**Electron affinity, ionisation energy and band gap for a set of films with (110) faces**

The table lists the electron affinity, ionisation energy and band gap of 8 films with (110) faces, calculated with MS2 in VASP. The structures were relaxed beforehand with r2SCAN.

\begin{tabular}{lrrrrr}
\hline
crystal & crystal structure & film & electron affinity (eV) & ionisation energy (eV) & band gap (eV) \\
\hline
Na2Se(110) & antifluorite & 14.5 Å & 2.271 & 4.734 & 2.5 \\
Ta2O5(110) & C2/c & 9.1 Å & 3.497 & 6.710 & 3.2 \\
NbBiO4(110) & Cmc2\_1 & 11.3 Å & 3.744 & 6.542 & 2.8 \\
CaSe(110) & rock salt & 10.4 Å & 2.285 & 4.388 & 2.1 \\
Pb2SeS(110) & P4/mmm & 6.0 Å & 2.852 & 4.528 & 1.7 \\
HgTe(110) & zinc blende & 9.2 Å & 4.231 & 5.014 & 0.8 \\
InSb(110) & zinc blende & 11.5 Å & 3.987 & 4.653 & 0.7 \\
MgO(110) & zinc blende & 21.2 Å & 2.370 & 5.585 & 3.2 \\
\hline
\end{tabular}

The band gap mostly rises with the ionisation energy: a higher ionisation energy tends to mean a larger band gap. Compare HgTe(110) with CaSe(110): ionisation energy 5.014 eV against 4.388 eV, band gap 0.8 eV against 2.1 eV. The ionisation energy of HgTe(110) is higher, and still its band gap is smaller.